Below are calculated values of change in volume per atom and distance to the site's neighbours for 10 point defects in crystals that contain germanium. All calculations used r2SCAN in VASP.

```
crystal	crystal structure	defect	change in volume (%)	mean distance to neighbours (Å)
SiGe5	P3m1	B-doped, cell of 36 atoms	-2.3	2.150
Si13Ge	Cm	3.85% P	-0.9	2.337
Si2GeC	Cmm2	12.5% As	-0.3	2.352
PdPtGe	Pm	16.7% Zn	0.1	2.770
Si5Ge	Cm	As-doped, cell of 36 atoms	0.3	2.441
Ge2SiN4	spinel	Ga-doped, cell of 28 atoms	0.5	2.035
Si4Ge3Sn5	P3m1	20% Sb	1.5	2.751
SiGe2	I-4m2	5% Sb	1.8	2.594
Si5Ge2C3	I-4m2	10% In	3.0	2.237
Si6GeC5	Pmm2	20% B	3.4	2.027
```

For these crystals, the change in volume per atom is not a useful indicator of the distance to the site's neighbours. The 3 crystals that contain carbon have a mean change in volume per atom of 2.0 %. The others average 0.1 %. The change in volume per atom is largest for Si6GeC5 with 20% B, at 3.4 %, and smallest for B-doped SiGe5, at -2.3 %.